The following table gathers the work function and surface energy of 9 films with (001) faces. All values come from calculations with PBE, carried out in Quantum ESPRESSO 7.5.

| crystal | crystal structure | film | work function (eV) | surface energy (J/m²) |
|---|---|---|---|---|
| TaC(001) | rock salt | 4.5 Å | 3.3 | 1.7 |
| NbC(001) | rock salt | 4.5 Å | 3.3 | 1.5 |
| NiBi2(001) | C2/m | 10.9 Å | 4.0 | 0.2 |
| CuAuSn2(001) | Pnnm | 8.7 Å | 4.4 | 0.7 |
| Cu2Rh(001) | I4/mmm | 16.4 Å | 4.5 | 1.6 |
| ReTeS(001) | F-43m | 15.3 Å | 4.7 | 0.5 |
| CoPdSi2(001) | P2_1 | 9.3 Å | 4.7 | 1.2 |
| Cr3Te4(001) | C2/m | 18.4 Å | 4.8 | 0.8 |
| YIn2N3(001) | Immm | 5.0 Å | 4.9 | 1.9 |

Comparing the surface energy with the work function, we find no clear pattern connecting the two for these crystals.